The table lists the lattice parameter a and density of 10 crystals of space group P312, calculated with PBEsol in Quantum ESPRESSO. Mean atomic mass is determined by the formula and was not computed.

| crystal | a (Å) | mean atomic mass (u) | density (g/cm³) |
|---|---|---|---|
| LiMgAlF6 | 4.83 | 19.1 | 3.208 |
| Li2FeP2S6 | 5.93 | 29.5 | 2.732 |
| KMgNiIO6 | 5.19 | 34.5 | 3.812 |
| CrSbAsO6 | 5.08 | 38.3 | 5.952 |
| V6CN2 | 4.89 | 38.4 | 6.202 |
| Ti3O | 5.10 | 39.9 | 5.014 |
| NbAl10W | 4.91 | 45.5 | 4.868 |
| GaWBiO6 | 5.16 | 62.1 | 8.157 |
| InAg5AsO6 | 5.57 | 63.5 | 7.977 |
| Li2FeP2Te6 | 6.73 | 81.6 | 5.364 |

A higher density is mostly accompanied by a higher mean atomic mass. CrSbAsO6 deviates from this trend: its density (5.952 g/cm³) exceeds that of NbAl10W (4.868 g/cm³), yet its mean atomic mass (38.3 u) is lower than that of NbAl10W (45.5 u). Despite heavier atoms, NbAl10W falls below CrSbAsO6 in density. This follows from the larger volume per atom, 15.54 Å³ against 10.69 Å³, as density is the ratio of mean atomic mass to volume per atom. GaWBiO6 has the highest density in the table (8.157 g/cm³), and Li2FeP2S6 has the lowest density (2.732 g/cm³).